The table lists the work function and density of states near the Fermi level of 10 single layers, calculated with rSCAN in GPAW. The structures entering these calculations are those obtained earlier by relaxation with PBE.

| crystal | work function (eV) | DOS within 0.2 eV of the Fermi level (states/eV per atom) |
|---|---|---|
| YCI | 4.49 | 0.314 |
| MoTe2 | 4.70 | 0.198 |
| ReMoS4 | 4.71 | 0.532 |
| NbRuS4 | 5.29 | 0.288 |
| GeSnTeSeS2 | 5.40 | 0.247 |
| TaWSe4 | 5.50 | 0.475 |
| In2Te3 | 5.70 | 0.289 |
| ReSnS4 | 5.72 | 0.150 |
| TaNbS4 | 6.21 | 0.715 |
| MoSnS4 | 6.22 | 0.355 |

Knowing the density of states near the Fermi level of a crystal here says little about its work function. Taking the 3 crystals that contain tin as a group, their mean work function is 5.78 eV, against 5.23 eV for all others. The largest work function in the table belongs to MoSnS4, the smallest work function to YCI.